## Minimum direct gap and formation energy of crystals of four elements

Here we look at 17 crystals of four elements. Their minimum direct gap and formation energy were calculated with LDA, using Quantum ESPRESSO 7.5, and are given in the table. The mean atomic mass in the table is not a calculated result, since it follows directly from the formula.

```
crystal             minimum direct gap (eV)  formation energy (eV/atom)  mean atomic mass (u)
NaLaTi2O6 (P4/mmm)                      2.1                     -3.4242                  35.4
Na2CdSe2O6 (R-3m)                       4.0                     -1.4164                  37.5
Sc2Cd3SiO8 (Cm)                         1.3                     -2.3794                  41.7
Al2GaAsP2 (P3m1)                        1.6                     -0.4973                  43.4
Sr2TiSnO6 (P4mm)                        3.3                     -3.0610                  43.8
HfTiGeO6 (P3m1)                         1.6                     -2.8112                  43.9
La2ScGaO6 (P4/mmm)                      2.8                     -3.3738                  48.8
Ta2VSbO10 (Pm)                          1.3                     -2.5998                  49.6
Y6ScInN8 (C2/m)                         0.6                     -1.8399                  50.3
BaSrZr2O6 (Pmm2)                        3.3                     -3.6381                  50.3
ScInCS (P3m1)                           1.2                     -0.3491                  51.0
KLaSn2O6 (P4/mmm)                       2.3                     -2.4788                  51.1
La2GaInO6 (R-3)                         3.6                     -2.9288                  55.8
GaIn2AsP2 (Imm2)                        0.5                     -0.2559                  72.7
CaPt3PbO8 (R3m)                         0.7                     -1.3485                  73.9
Y2Ni2SiTe (R3m)                         0.7                     -0.8619                  75.1
Ba8Bi4NF (C2/m)                         0.2                     -1.3194                 140.5
```

Na2CdSe2O6 comes out with the largest minimum direct gap in the table, 4.0 eV, while Ba8Bi4NF has the smallest, 0.2 eV. Crystals with a higher formation energy mostly have a smaller minimum direct gap.

This does not hold for Na2CdSe2O6 and NaLaTi2O6, though: the formation energy of Na2CdSe2O6 is higher (-1.4164 eV/atom compared with -3.4242 eV/atom), yet its minimum direct gap is larger than that of NaLaTi2O6 (4.0 eV compared with 2.1 eV). Likewise, for Al2GaAsP2 and Y6ScInN8 the formation energy is higher for Al2GaAsP2 (-0.4973 eV/atom against -1.8399 eV/atom), but the minimum direct gap does not go along with it: 1.6 eV for Al2GaAsP2 is larger than 0.6 eV for Y6ScInN8. For the 11 crystals in the table that contain oxygen, the mean minimum direct gap comes to 2.4 eV. For all the others it is 0.8 eV.